Comparing lattice parameter a and Young's modulus in crystals of space group P3m1 that contain sulfur

What the table holds is the lattice parameter a and Young's modulus of 8 crystals of space group P3m1 that contain sulfur, and every value comes from a PBE calculation run in SIESTA.

| crystal | a (Å) | Young's modulus (GPa) |
|---|---|---|
| ZnBeS2 | 3.64 | 107 |
| Zn3BeS4 | 3.76 | 98 |
| Zn4TeSeS2 | 4.03 | 63 |
| Zn3HgSeS3 | 3.98 | 55 |
| MgZn2CdS4 | 4.00 | 54 |
| Cd3HgSeS3 | 4.27 | 41 |
| Cd6SeS5 | 4.23 | 46 |
| ZnHgS2 | 4.05 | 56 |

There's a trend here: go to a larger lattice parameter a and the Young's modulus tends to be lower. Not every pair fits. With 4.03 Å, Zn4TeSeS2 has a larger lattice parameter a than Zn3HgSeS3 (3.98 Å), and still its Young's modulus of 63 GPa is higher than that of Zn3HgSeS3, 55 GPa. Of all the crystals here, ZnBeS2 gives the highest Young's modulus, 107 GPa, and Cd3HgSeS3 the lowest Young's modulus, 41 GPa. On average, the 3 crystals that contain cadmium come to a Young's modulus of 47 GPa, while the remaining crystals average 76 GPa.